### Distance to the site's neighbours and change in volume per atom for a set of point defects in crystals that contain sulfur

LDA calculations in GPAW give the distance to the site's neighbours and change in volume per atom of the 15 point defects in crystals that contain sulfur listed here.

| crystal | crystal structure | defect | mean distance to neighbours (Å) | change in volume (%) |
|---|---|---|---|---|
| TaWS4 | P-3m1 | 12.5% As | 2.7586 | 0.174 |
| Zn2SeS | P3m1 | 25% P | 2.3290 | 0.024 |
| Pb3SeS2 | P-3m1 | Te-doped, cell of 24 atoms | 3.0922 | 1.423 |
| W2Se3S | P3m1 | As-doped, cell of 24 atoms | 2.5262 | −0.935 |
| Pb3TeSeS | P3m1 | Bi-doped, cell of 24 atoms | 2.9137 | −0.290 |
| Zr2Hf2Se5S3 | P3m1 | 20% Cl | 2.6111 | −2.170 |
| Al2CdS4 | spinel | In-doped, cell of 28 atoms | 2.4748 | 0.733 |
| NiS | NiAs type | 16.7% P, −1.5% biaxial strain in the (0001) plane | 2.2320 | 0.486 |
| WMoTe3S | P3m1 | 16.7% I | 2.8093 | 0.679 |
| W2Te2SeS | P3m1 | 25% Sb | 2.8034 | −0.682 |
| Zn4CdSe2S3 | R3m | As-doped, cell of 30 atoms | 2.3538 | −0.217 |
| Ge5Se3S7 | P3m1 | 14.3% Cl | 2.6107 | 1.399 |
| MnCr2S4 | I4_1/amd | Bi-doped, cell of 28 atoms | 2.5742 | 5.642 |
| Mo2SeS3 | P2_1/m | 16.7% P | 2.3943 | −2.302 |
| CdS | rock salt | In-doped, cell of 32 atoms | 2.6442 | 0.397 |

At 3.0922 Å, the distance to the site's neighbours of Te-doped Pb3SeS2 is the largest in the table. At 2.2320 Å, that of NiS with 16.7% P is the smallest. In this table, distance to the site's neighbours and change in volume per atom show no clear relation. The mean distance to the site's neighbours is 2.8421 Å among the 3 crystals that contain tellurium and 2.5501 Å among the rest.